**Calculated volume per atom, maximum atomic spin moment, formation energy and lattice parameter c for crystals of space group P2_1/c that contain carbon**

The table below lists the volume per atom, maximum atomic spin moment, formation energy and lattice parameter c of 6 crystals of space group P2_1/c that contain carbon, all calculated with PBE+U in VASP.

| crystal | volume per atom (Å³) | max. spin moment of an atom (μB) | formation energy (eV/atom) | c (Å) |
|---|---|---|---|---|
| Na2MnC2O6 | 13.0 | 4.63 | −2.04 | 6.57 |
| Li2FeC2O6 | 13.4 | 3.75 | −2.03 | 8.04 |
| Li2MnC2O6 | 13.7 | 4.64 | −2.11 | 8.16 |
| Gd2Lu2C7 | 14.3 | 6.87 | −0.26 | 6.50 |
| MnAg2C2O6 | 16.7 | 4.64 | −1.46 | 8.65 |
| Na2EuP2C | 23.9 | 6.70 | −0.20 | 8.66 |

The lattice parameter c spans the range from 6.50 Å for Gd2Lu2C7 to 8.66 Å for Na2EuP2C. Most crystals with a larger volume per atom also show a larger lattice parameter c, but this holds as a tendency rather than a rule. The tendency does not hold for Gd2Lu2C7 and Li2FeC2O6. The volume per atom of Gd2Lu2C7 is larger, 14.3 Å³ compared with 13.4 Å³, but its lattice parameter c, 6.50 Å, is smaller than that of Li2FeC2O6, 8.04 Å.